**Crystals that contain tantalum: mean nearest-neighbour distance, density of states near the Fermi level and formation energy**

The table lists the mean nearest-neighbour distance, density of states near the Fermi level and formation energy of 10 crystals that contain tantalum, calculated with HSE06 in the unnamed plane-wave code.

```
crystal,structure,mean nearest-neighbour distance (Å),DOS within 0.2 eV of the Fermi level (states/eV per atom),formation energy (eV/atom)
Ta2VCN2,Pm,2.0505,0.19,-0.851
Ta2NbRuN4,Pmm2,2.0890,0.22,-0.732
Ta6CN2,P-31m,2.1556,0.26,-0.939
Ta2RuCN2,Pm,2.0201,0.29,-0.266
TiTaAl4,Amm2,2.7057,0.33,-0.395
Ta3Ru,Cmcm,2.7599,0.37,-0.343
Ta3NbSi2,Fmm2,2.5963,0.40,-0.680
TaV3C4,Pm-3m,2.1095,0.41,-0.541
Ta3Pd,Pm-3n,2.6578,0.72,-0.213
Ta6AlNi,Pm-3,2.6198,1.06,-0.065
```

A higher formation energy mostly goes with a higher density of states near the Fermi level in this table. Against this tendency, Ta2RuCN2 has a higher formation energy than Ta3NbSi2 (−0.266 eV/atom against −0.680 eV/atom) and still a lower density of states near the Fermi level (0.29 states/eV per atom against 0.40 states/eV per atom). Splitting the table, the 4 crystals that contain nitrogen give a mean density of states near the Fermi level of 0.24 states/eV per atom and the remaining ones 0.55 states/eV per atom. At the top of the range of density of states near the Fermi level is Ta6AlNi with 1.06 states/eV per atom. At the bottom is Ta2VCN2 with 0.19 states/eV per atom.